A look at the longitudinal speed of sound and formation energy of crystals that contain tungsten

Here are 12 crystals that contain tungsten, each with its longitudinal speed of sound and formation energy. None of these numbers is measured. They come from PET-MAD-S 1.6 calculations that I ran in UPET.

| crystal | longitudinal speed of sound (km/s) | formation energy (eV/atom) |
|---|---|---|
| KWN2F (P4/mmm) | 6.7 | -1.02 |
| Ta2WN3 (P-6m2) | 5.8 | -0.93 |
| ZrHf2WC4 (C2/m) | 6.2 | -0.83 |
| ZrWN (Cm) | 5.8 | -0.82 |
| Zr4WSi5 (R-3m) | 5.4 | -0.49 |
| TiWSi2Ge2 (F222) | 6.1 | -0.25 |
| TiWSiGe (Pmm2) | 5.1 | -0.16 |
| Hf3W2C5 (I-4m2) | 5.1 | -0.16 |
| VWSi2 (Pmmm) | 5.9 | -0.05 |
| WMo6 (C2/m) | 5.3 | 0.00 |
| AlW6SiC4 (P-6m2) | 5.5 | 0.10 |
| TiAlCuW (F-43m) | 4.7 | 0.12 |

The highest formation energy in the table belongs to TiAlCuW, at 0.12 eV/atom, and the lowest to KWN2F, at -1.02 eV/atom. As a rule of thumb, the longitudinal speed of sound and the formation energy pull in opposite directions here: where the longitudinal speed of sound is higher, the formation energy tends to be lower. The tendency does not hold for VWSi2 compared with Zr4WSi5. Although the longitudinal speed of sound of VWSi2 is higher (5.9 km/s against 5.4 km/s), its formation energy, -0.05 eV/atom, is higher than the -0.49 eV/atom of Zr4WSi5. The 3 crystals that contain nitrogen average -0.92 eV/atom in formation energy. The remaining ones average -0.19 eV/atom. Calculations like these cannot tell us whether all of these crystals can actually be made, and some of them exist only on paper.